The table lists elastic constant C11, bulk modulus, formation energy and elastic constant C13 for 6 crystals that contain fluorine. All values were calculated with SevenNet-l3i5 in SevenNet 0.13.0.

\begin{tabular}{lrrrr}
\hline
crystal & C11 (GPa) & bulk modulus (GPa) & formation energy (eV/atom) & C13 (GPa) \\
\hline
Cs2RbF3 (I4/mmm) & 35.3 & 20.4 & -2.681 & 11.44 \\
La2HS2F (P-6m2) & 158.1 & 78.5 & -2.347 & 39.42 \\
Na4LiF5 (R-3m) & 76.9 & 47.0 & -2.779 & 28.20 \\
SrPbF4 (R-3m) & 102.5 & 66.2 & -3.213 & 48.94 \\
Mg2SnPF3 (P4/mmm) & 140.5 & 63.7 & -1.882 & 27.70 \\
Li4CuF5 (I4/mmm) & 103.2 & 63.3 & -2.519 & 48.48 \\
\hline
\end{tabular}

Crystals with a higher elastic constant C11 mostly have a higher formation energy as well. SrPbF4 does not follow this. Its elastic constant C11 is higher than that of Cs2RbF3, 102.5 GPa against 35.3 GPa. Yet its formation energy is lower: −3.213 eV/atom against −2.681 eV/atom. Mg2SnPF3 has the highest formation energy in the table, −1.882 eV/atom. The lowest formation energy belongs to SrPbF4, with −3.213 eV/atom. SrPbF4 and Li4CuF5 almost match in elastic constant C11 (102.5 GPa, 103.2 GPa). In formation energy they differ clearly (−3.213 eV/atom, −2.519 eV/atom).